Here you'll find 8 point defects in crystals that contain zinc. For each, the distance to the site's neighbours and change in volume per atom were calculated with PBE in VASP.

```
crystal    crystal structure                      defect  mean distance to neighbours (Å)  change in volume (%)
ZnCdSeS                 P3m1                    12.5% Br                           2.7883                   3.4
Zn7Ag3                  P3m1                    4.76% Sn                           2.9335                   3.1
Li2ZnCdP2                R3m                    14.3% Bi                           2.9998                   2.5
HgZnTe2                P-4m2                    12.5% In                           2.8863                   2.2
MgZn3O4                   Pm                     6.25% N                           1.9631                  -0.1
Na2TaZnO4              P-6m2                     6.25% N                           2.0053                  -0.5
ZnPtSn2                P-3m1  Fe-doped, cell of 36 atoms                           2.6635                  -0.7
ZnCdO2                  P3m1  Ga-doped, cell of 36 atoms                           1.8923                  -1.9
```

Li2ZnCdP2 with 14.3% Bi comes out on top for distance to the site's neighbours with 2.9998 Å, while Ga-doped ZnCdO2 sits at the bottom with 1.8923 Å. In most cases, the crystals with a larger distance to the site's neighbours also show a larger change in volume per atom. Li2ZnCdP2 with 14.3% Bi and ZnCdSeS with 12.5% Br go against the trend. With 2.9998 Å against 2.7883 Å, Li2ZnCdP2 with 14.3% Bi has the larger distance to the site's neighbours, yet its change in volume per atom of 2.5 % is smaller than the 3.4 % of ZnCdSeS with 12.5% Br. Fe-doped ZnPtSn2 and MgZn3O4 with 6.25% N also go against the trend. Fe-doped ZnPtSn2 has the larger distance to the site's neighbours (2.6635 Å against 1.9631 Å), yet its change in volume per atom is smaller (-0.7 % against -0.1 %). The 3 crystals that contain oxygen have a mean distance to the site's neighbours of 1.9536 Å, the others one of 2.8543 Å.